# Crystals of three elements and their calculated volume per atom, elastic constant C12 and elastic constant C11

Listed below are 13 crystals of three elements together with their volume per atom, elastic constant C12 and elastic constant C11. These quantities were computed at the PET-OMat-S level, and UPET 0.3.1 was used for all calculations.

| crystal | structure | volume per atom (Å³) | C12 (GPa) | C11 (GPa) |
|---|---|---|---|---|
| MnFeCo | P3m1 | 10.305 | 105.9 | 395.30 |
| BaTiO3 | cubic perovskite | 13.124 | 102.4 | 275.25 |
| TaCoW | P3m1 | 15.195 | 256.9 | 275.16 |
| Fe6CoGe | P4/mmm | 11.684 | 53.4 | 260.60 |
| ZrVC2 | P-6m2 | 13.109 | 214.5 | 246.31 |
| ZrV2H4 | I4_1/a | 8.384 | 138.1 | 241.46 |
| TiZnNi2 | Heusler | 12.618 | 149.8 | 173.08 |
| In4Cu7Pd | P-3m1 | 15.422 | 98.3 | 155.04 |
| Cd2TeS | P4/mmm | 25.127 | 38.2 | 86.98 |
| Y2AsN | P3m1 | 24.834 | 53.5 | 75.02 |
| LaMgAg2 | Heusler | 23.913 | 48.0 | 71.80 |
| Cd5Te2S3 | I-4m2 | 29.912 | 25.1 | 71.04 |
| GaInSb2 | P4/mmm | 26.721 | 64.9 | 63.74 |

A larger volume per atom is generally accompanied by a lower elastic constant C11, although the trend is not strict. An exception is found for BaTiO3 and ZrV2H4. The volume per atom of BaTiO3 is larger (13.124 Å³ against 8.384 Å³), yet its elastic constant C11 is higher (275.25 GPa against 241.46 GPa).

A mean volume per atom of 12.395 Å³ is obtained for the 3 crystals that contain cobalt, and one of 19.316 Å³ for the remaining crystals. The smallest volume per atom is obtained for ZrV2H4, with 8.384 Å³, and the largest for Cd5Te2S3, with 29.912 Å³.